# Computed maximum atomic spin moment and work function, films that contain cobalt

For 12 films that contain cobalt, the maximum atomic spin moment and work function below were calculated with vdW-DF in SIESTA. A separate method, PBEsol, was used to relax the structures first.

<table>
<tr><th>crystal</th><th>crystal structure</th><th>film</th><th>max. spin moment of an atom (μB)</th><th>work function (eV)</th></tr>
<tr><td>CoSi(110)</td><td>CsCl type</td><td>11.7 Å</td><td>0.6</td><td>4.7</td></tr>
<tr><td>CoNiB(110)</td><td>Fmmm</td><td>7.1 Å</td><td>1.2</td><td>4.6</td></tr>
<tr><td>CoRu(0001)</td><td>–</td><td>8 Å, Co at the surface</td><td>1.5</td><td>4.3</td></tr>
<tr><td>CoNiRu(010)</td><td>P2_1/m</td><td>5.1 Å</td><td>1.6</td><td>4.2</td></tr>
<tr><td>CoNi6(100)</td><td>C2/m</td><td>14.9 Å</td><td>1.7</td><td>4.3</td></tr>
<tr><td>CoNi2(0001)</td><td>CdI2 type</td><td>18.0 Å</td><td>1.7</td><td>4.6</td></tr>
<tr><td>Co3Pt2(111)</td><td>–</td><td>10 Å, Pt at the surface</td><td>1.7</td><td>5.3</td></tr>
<tr><td>Co3Pd2(111)</td><td>–</td><td>10 Å, Pd at the surface</td><td>1.7</td><td>5.0</td></tr>
<tr><td>Co2Ir3(001)</td><td>–</td><td>10 Å, Co at the surface</td><td>1.8</td><td>3.9</td></tr>
<tr><td>Co2Pd(100)</td><td>Immm</td><td>6.5 Å</td><td>2.0</td><td>4.1</td></tr>
<tr><td>Fe2Co3(111)</td><td>–</td><td>10 Å, Fe at the surface</td><td>2.4</td><td>4.9</td></tr>
<tr><td>Fe3Co2Ni(110)</td><td>P4/mmm</td><td>8.0 Å</td><td>2.9</td><td>4.6</td></tr>
</table>

The maximum atomic spin moment gives no clear guide to the work function here. At 5.3 eV, the work function of Co3Pt2(111) is the largest. At 3.9 eV, that of Co2Ir3(001) is the smallest.